**Calculated minimum direct gaps for crystals that contain aluminium**

Below are calculated minimum direct gaps for 12 crystals that contain aluminium. Method: PW91, program: GPAW. Before these calculations, the structures had been relaxed with r2SCAN. Mean atomic mass comes from the formula alone, not from the calculations.

| crystal | minimum direct gap (eV) | mean atomic mass (u) |
|---|---|---|
| Al2GaSb2As (Imm2) | 0.5 | 73.69 |
| Al2In3BN6 (P3m1) | 0.6 | 41.11 |
| Y3Sc3AlN7 (Cm) | 1.0 | 37.62 |
| AlSb (zinc blende) | 1.4 | 74.37 |
| ScAlN2 (Cm) | 2.7 | 24.99 |
| Sc3Al2BN6 (P3m1) | 2.7 | 23.64 |
| Al2Ga3BN6 (P3m1) | 2.9 | 29.83 |
| MgAl2C2 (P-3m1) | 3.0 | 20.46 |
| AlNO4 (P3_121) | 5.9 | 17.50 |
| AlPO4 (C222_1) | 5.9 | 20.33 |
| AlPO4 (P3_121) | 6.0 | 20.33 |
| AlPO4 (I-4) | 6.3 | 20.33 |

As a rule, though with exceptions, the minimum direct gap is smaller where the mean atomic mass is higher. Compare AlSb and Al2In3BN6: AlSb has a mean atomic mass of 74.37 u and Al2In3BN6 one of 41.11 u, so AlSb has the higher mean atomic mass. Its minimum direct gap is larger, though: 1.4 eV for AlSb, 0.6 eV for Al2In3BN6. The same thing happens with AlPO4 (I-4) and AlNO4. With 20.33 u, AlPO4 (I-4) has the higher mean atomic mass (against 17.50 u for AlNO4), but its minimum direct gap is larger: 6.3 eV against 5.9 eV. Splitting the table: 4 crystals contain oxygen, and their mean minimum direct gap is 6.0 eV, against 1.9 eV for the remaining ones.